# Computed elastic constant C33 and elastic constant C12 for a set of crystals of space group P-6m2

The table lists the elastic constant C33 and elastic constant C12 of 14 crystals of space group P-6m2, which I calculated with EAM in LAMMPS.

<table>
<tr><th>crystal</th><th>C33 (GPa)</th><th>C12 (GPa)</th></tr>
<tr><td>Co3Ni2Cu3</td><td>278.08</td><td>149</td></tr>
<tr><td>Co5Pd</td><td>303.98</td><td>159</td></tr>
<tr><td>Co3Cu</td><td>308.50</td><td>140</td></tr>
<tr><td>TaNi6W</td><td>341.39</td><td>337</td></tr>
<tr><td>CoNi4Pd5</td><td>244.72</td><td>142</td></tr>
<tr><td>Co2NiPd</td><td>294.15</td><td>146</td></tr>
<tr><td>Co3Pd</td><td>281.99</td><td>157</td></tr>
<tr><td>FeNi9</td><td>246.39</td><td>140</td></tr>
<tr><td>Ni2Pd</td><td>227.75</td><td>121</td></tr>
<tr><td>FePt9</td><td>327.17</td><td>248</td></tr>
<tr><td>PdPt5</td><td>347.73</td><td>242</td></tr>
<tr><td>FePd9</td><td>278.08</td><td>170</td></tr>
<tr><td>CoAg3</td><td>197.09</td><td>102</td></tr>
<tr><td>Co2CuAg</td><td>230.08</td><td>124</td></tr>
</table>

The elastic constant C12 ranges from 102 GPa for CoAg3 to 337 GPa for TaNi6W. Crystals with a higher elastic constant C33 mostly have a higher elastic constant C12 as well. This does not hold for Co3Cu and FePd9. With 308.50 GPa against 278.08 GPa, Co3Cu has the higher elastic constant C33, yet its elastic constant C12 is lower: 140 GPa against 170 GPa. Split by whether they contain cobalt, the crystals give mean elastic constants C12 of 140 GPa (the 8 that do) and 210 GPa (the rest). The series FeNi9 140 GPa, FePd9 170 GPa, FePt9 248 GPa changes a single element down its group, and the elastic constant C12 rises step by step.